**Surface energy and mean nearest-neighbour distance of films that contain lithium**

Here are 14 films that contain lithium. The columns show surface energy and mean nearest-neighbour distance. These are calculated values. The method is rigid-ion Morse, and the program is LAMMPS 22 Jul 2025.

\begin{tabular}{lrrrr}
\hline
crystal & crystal structure & film & surface energy (J/m²) & mean nearest-neighbour distance (Å) \\
\hline
Li2SiO3(110) & Cmc2\_1 & 4.7 Å & 1.002 & 1.6951 \\
Li4SiGeO6(010) & Cm & 4.7 Å & 0.765 & 1.7307 \\
Li2GeO3(110) & Cmc2\_1 & 14.3 Å & 0.870 & 1.7789 \\
CaLi2SiO4(100) & I-42m & 7.6 Å & 1.265 & 1.7820 \\
Li5AlO4(010) & Pmmn & 9.6 Å & 1.025 & 1.8321 \\
CaLi2GeO4(100) & I-42m & 10.3 Å & 1.159 & 1.8522 \\
LiAlO2(11-20) & R-3m & 14.0 Å & 2.645 & 1.8948 \\
LiCuO(110) & I4/mmm & 18.1 Å & 0.316 & 1.8951 \\
Li2TiO3(010) & C2/c & 8.6 Å & 2.107 & 1.8963 \\
Li2SnO3(100) & Cmc2\_1 & 15.1 Å & 0.696 & 1.9193 \\
Li2O(010) & Pnma & 9.3 Å & 0.974 & 1.9497 \\
LiFeO2(001) & I4\_1/amd & 6.1 Å & 2.208 & 1.9977 \\
Li2MnO2(0001) & P-3m1 & 5.2 Å & 0.691 & 2.0245 \\
Li2MgZrO4(100) & I-4m2 & 10.5 Å & 1.348 & 2.0634 \\
\hline
\end{tabular}

Li2MgZrO4(100) has the largest mean nearest-neighbour distance in the table, at 2.0634 Å. Li2SiO3(110) has the smallest, at 1.6951 Å. There is no clear trend between the surface energy and the mean nearest-neighbour distance. High and low values are mixed.